The table lists the change in volume per atom, substitution energy and distance to the site's neighbours of 12 tin-doped crystals, calculated with MACE-MPA-0 in MACE 0.3.16.

| crystal | crystal structure | defect | change in volume (%) | substitution energy (eV) | mean distance to neighbours (Å) |
|---|---|---|---|---|---|
| InAlN2 | R3m | Sn-doped, cell of 28 atoms | 0.112 | -0.370 | 2.08 |
| Li6PtPb2 | P-62m | Sn-doped, cell of 27 atoms | -0.868 | -0.291 | 2.96 |
| Nb2InC | P6_3/mmc | Sn-doped, cell of 32 atoms | -0.174 | 0.078 | 3.14 |
| Al3Pd4Ge | R3 | Sn-doped, cell of 32 atoms | 1.298 | 0.153 | 2.70 |
| Ga2Au | antifluorite | Sn-doped, cell of 24 atoms | 2.117 | 0.276 | 2.78 |
| Al4GaSb2As3 | R3m | Sn-doped, cell of 30 atoms | 0.370 | 0.826 | 2.65 |
| Al3Ga4As7 | R3m | Sn-doped, cell of 42 atoms | 0.721 | 1.139 | 2.64 |
| AlCu | C2/m | Sn-doped, cell of 30 atoms | 2.265 | 1.145 | 2.81 |
| MnAl2Si | P6_3/mmc | Sn-doped, cell of 32 atoms | 1.661 | 1.395 | 2.75 |
| CoNiSi4 | R-3m | Sn-doped, cell of 24 atoms | 3.153 | 1.512 | 2.65 |
| TiNiSi | Pnma | Sn-doped, cell of 24 atoms | 3.234 | 1.832 | 2.65 |
| ZrTiN2 | R-3m | Sn-doped, cell of 28 atoms | 2.303 | 5.902 | 2.21 |

Among these crystals, the substitution energy is highest for Sn-doped ZrTiN2 (5.902 eV) and lowest for Sn-doped InAlN2 (-0.370 eV). The change in volume per atom and the substitution energy tend to rise together: a larger change in volume per atom usually goes with a higher substitution energy. Sn-doped Al3Pd4Ge and Sn-doped Al4GaSb2As3 break the pattern. The change in volume per atom is 1.298 % for Sn-doped Al3Pd4Ge and 0.370 % for Sn-doped Al4GaSb2As3, yet the substitution energy of Sn-doped Al3Pd4Ge, 0.153 eV, is lower than the 0.826 eV of Sn-doped Al4GaSb2As3. The change in volume per atom is almost equal for Sn-doped AlCu and Sn-doped ZrTiN2, at 2.265 % and 2.303 %, while the substitution energy differs clearly, at 1.145 eV and 5.902 eV.